### Change in volume per atom and distance to the site's neighbours for a set of hafnium-doped crystals that contain carbon

This entry collects calculated values of the change in volume per atom and distance to the site's neighbours for 9 hafnium-doped crystals that contain carbon. All calculations were carried out in the unnamed plane-wave code at the PBEsol level.

| crystal | crystal structure | defect | change in volume (%) | mean distance to neighbours (Å) |
|---|---|---|---|---|
| TiCrC2 | R-3m | Hf-doped, cell of 28 atoms | 2.3 | 2.189 |
| YC2 | I4/mmm | Hf-doped, cell of 24 atoms | -3.0 | 2.481 |
| ZrNb3C4 | R-3m | Hf-doped, cell of 32 atoms | -0.2 | 2.285 |
| Sc2C | CdI2 type | Hf-doped, cell of 27 atoms | -0.7 | 2.197 |
| Ti3AlC2 | P6_3/mmc | Hf-doped, cell of 48 atoms | 0.9 | 2.160 |
| Nb2GaC | P6_3/mmc | Hf-doped, cell of 32 atoms | 0.6 | 2.218 |
| Ti3W3C5 | Cm | Hf-doped, cell of 33 atoms | 1.3 | 2.186 |
| Ta3Nb2VC3 | P3m1 | Hf-doped, cell of 36 atoms | 0.5 | 2.230 |
| NbWCN | Pmm2 | Hf-doped, −4.5% biaxial strain in the (010) plane, cell of 32 atoms | 0.9 | 2.200 |

Taken as a whole, the data suggest that a larger distance to the site's neighbours is usually accompanied by a smaller change in volume per atom. Hf-doped TiCrC2 and Hf-doped Ti3AlC2 illustrate that the relation is not strict: Hf-doped TiCrC2 has the larger distance to the site's neighbours of the two (2.189 Å against 2.160 Å), yet the larger change in volume per atom (2.3 % against 0.9 %). The largest distance to the site's neighbours in the table belongs to Hf-doped YC2 (2.481 Å), the smallest to Hf-doped Ti3AlC2 (2.160 Å).